Crystals of space group R3m, calculated Young's modulus and elastic constant C13

Calculated values (PET-OMAD-S, UPET 0.3.1) of the Young's modulus and elastic constant C13 are listed for 19 crystals of space group R3m.

```
crystal      Young's modulus (GPa)  C13 (GPa)
Si4GeC5                      395.1         57
VWCN                         379.1        214
Mo2Si5C7                     265.6        120
TiNbC                        140.6        113
Li3Zr2Ir3B                   129.5         80
Al4GaP5                      110.2         44
Si8GeSn                      105.1         42
Ga2In5P7                      85.7         40
Ga2In5SbAs6                   64.2         31
Bi4SbAs3                      56.0         29
GaIn4Sb5                      54.4         25
InCdSbS                       49.5         30
Ge2SnPb                       46.9         28
CdHg4S5                       38.4         45
Hg2TeSe                       33.8         31
Hg4Te2SeS                     33.6         32
Hg5Te3Se2                     33.2         30
MgCdTe2                       30.4         27
CdSnBiSb                      26.9         21
```

VWCN has the highest elastic constant C13 in the table, 214 GPa, and CdSnBiSb the lowest, 21 GPa. The elastic constant C13 tends to be higher where the Young's modulus is higher. An exception: the Young's modulus of Ga2In5SbAs6 is higher than that of CdHg4S5 (64.2 GPa against 38.4 GPa), but its elastic constant C13 is lower (31 GPa against 45 GPa). Another exception follows from the values. Young's modulus: Bi4SbAs3 56.0 GPa, Hg4Te2SeS 33.6 GPa. Elastic constant C13: Bi4SbAs3 29 GPa, Hg4Te2SeS 32 GPa. Thus Bi4SbAs3 has the higher Young's modulus of the two, while its elastic constant C13 is lower. Mean elastic constant C13: 126 GPa for the 4 crystals that contain carbon, 36 GPa for the rest.